**Sheets that contain sulfur: ionisation energy and minimum direct gap**

Calculated ionisation energy and minimum direct gap (method WC, code GPAW) are tabulated for 9 sheets that contain sulfur. Before these calculations, all structures were relaxed with PBE.

```
crystal     ionisation energy (eV)  minimum direct gap (eV)
PtSn3S8                        6.5                      1.6
Zr2TiSe2S4                     5.8                      0.4
Hf2TiSeS5                      6.0                      0.4
HfSnS4                         6.6                      0.9
SnS2                           6.8                      1.8
ZrHf2SeS5                      6.2                      0.9
HfSeS                          5.8                      0.7
ZrSnS4                         6.6                      0.8
Hf2TiSe2S4                     5.8                      0.3
```

Crystals with a larger minimum direct gap tend to have a higher ionisation energy as well. The trend does not hold for PtSn3S8 compared with HfSnS4. With a minimum direct gap of 1.6 eV against 0.9 eV, PtSn3S8 still has the lower ionisation energy, 6.5 eV against 6.6 eV. Of the entries, 5 contain selenium. Their mean ionisation energy is 5.9 eV, compared with 6.6 eV for the remainder.